Each row of the table is one of 11 films with (001) faces. The columns give the minimum direct gap and ionisation energy. These are results of HSE06@PBE calculations in GPAW 26.7.0. The crystal structures were relaxed beforehand with r2SCAN.

| crystal | crystal structure | film | minimum direct gap (eV) | ionisation energy (eV) |
|---|---|---|---|---|
| MgF2(001) | rutile | 4.5 Å | 7.9 | 9.36 |
| BaWO4(001) | I4_1/a | 12.5 Å | 6.4 | 8.08 |
| LiBr(001) | rock salt | 16.5 Å | 6.0 | 7.39 |
| RbCl(001) | rock salt | 6.7 Å | 6.0 | 7.00 |
| MgS(001) | rock salt | 10.4 Å | 4.3 | 6.23 |
| ZnS(001) | P4_2/mnm | 11.4 Å | 3.6 | 6.87 |
| SnO2(001) | Fd-3m | 4.5 Å | 2.8 | 7.60 |
| InCl(001) | Cmcm | 9.0 Å | 2.7 | 5.64 |
| BaSrTe2(001) | – | 13 Å, Ba at the surface | 2.3 | 4.49 |
| BaMoS4(001) | I4_1/a | 12.2 Å | 2.2 | 6.36 |
| Sr2PdO3(001) | Immm | 6.4 Å | 2.1 | 4.17 |

The highest ionisation energy in the table belongs to MgF2(001), at 9.36 eV. The lowest belongs to Sr2PdO3(001), at 4.17 eV. The minimum direct gap and the ionisation energy tend to rise together. There may be exceptions. An exception is RbCl(001). Its minimum direct gap of 6.0 eV is larger than the 2.8 eV of SnO2(001). Its ionisation energy of 7.00 eV is lower than the 7.60 eV of SnO2(001).